Consider 11 crystals that contain oxygen. For each of them, band gap and volume per atom were calculated with PBEsol, using the unnamed plane-wave code, and the results are collected in the table. With PBEsol, calculated band gaps usually come out smaller than the measured values.

```
crystal                   band gap (eV)  volume per atom (Å³)
Y2O3 (Ia-3)                         4.1                  14.7
Hf3CO8 (R3m)                        3.6                  23.2
Ti3SiO8 (C2)                        3.5                  22.0
Si3Sn9O16 (C222)                    1.1                  14.3
TaVO4 (Cmc2_1)                      0.7                  11.5
CoO (R-3m)                          0.0                   8.7
HfNb3O8 (Cmmm)                      0.0                  11.9
Zr3WO8 (P1)                         0.0                  11.3
NaWO3 (cubic perovskite)            0.0                  11.6
Fe2SeO (Cmmm)                       0.0                  13.2
TaWO4 (Cmmm)                        0.0                  11.3
```

The volume per atom ranges from 8.7 Å³ for CoO up to 23.2 Å³ for Hf3CO8. As a rule, though not without exceptions, a larger band gap goes together with a larger volume per atom in this table. TaVO4 runs against this trend. Its band gap is larger than that of Fe2SeO (0.7 eV against 0.0 eV), yet its volume per atom is smaller (11.5 Å³ against 13.2 Å³).